We calculated the band gap, mean nearest-neighbour distance, formation energy and effective electron mass of 16 crystals that contain barium. The method was r2SCAN, and the runs were done in the unnamed plane-wave code.

```
crystal          structure  band gap (eV)  mean nearest-neighbour distance (Å)  formation energy (eV/atom)  electron mass (mₑ)
Ba3Hf2PbO9          P4/mmm          1.318                               2.2665                       −3.07                0.35
Ba2SrHf3O9          P4/mmm          4.231                               2.2427                       −3.64                0.49
BaCaHfTiO6           F-43m          2.976                               2.1491                       −3.46                0.68
BaNiO2                Cmcm          0.847                               2.0812                       −2.06                1.43
Ba4CaZr5O15           Cmmm          3.733                               2.2545                       −3.56                0.52
BaSrZrHfO6           F-43m          4.021                               2.2494                       −3.60                0.51
Ba3Zr2HfO9           P-3m1          3.861                               2.2683                       −3.62                0.51
BaSrHfTiO6            Pmm2          2.996                               2.1174                       −3.53                0.71
BaSrZrSnO6            Pmmm          4.242                               2.2286                       −3.03                0.40
BaSc2ZrO6           P4/mmm          1.632                               2.1408                       −3.18                0.84
Ba3HfTi2O9           P-3m1          2.591                               2.1653                       −3.49                0.70
BaCaSn2O6           P4/mmm          2.066                               2.1909                       −2.40                0.22
BaSnS2              P2_1/c          1.990                               2.7098                       −1.53                0.66
Ba2Sr3Ta2Nb2O15       P3m1          3.666                               2.0692                       −3.26                0.82
BaCaZr2O6             Amm2          3.923                               2.1571                       −3.52                0.76
Ba2SrZr3O9            Pmm2          3.768                               2.2479                       −3.58                0.52
```

In the table, BaSrZrSnO6 has the largest band gap. That value is 4.242 eV. At the other end sits BaNiO2, with 0.847 eV. Put the formation energy next to the band gap. Where the formation energy is higher, the band gap is mostly smaller. Not every pair follows this. For BaSrZrSnO6, the formation energy is −3.03 eV/atom, above the −3.53 eV/atom of BaSrHfTiO6. But the band gap of BaSrZrSnO6 is 4.242 eV, which is larger than the 2.996 eV of BaSrHfTiO6. Now split the table. 6 crystals contain strontium. Their mean band gap is 3.821 eV. The others average 2.494 eV.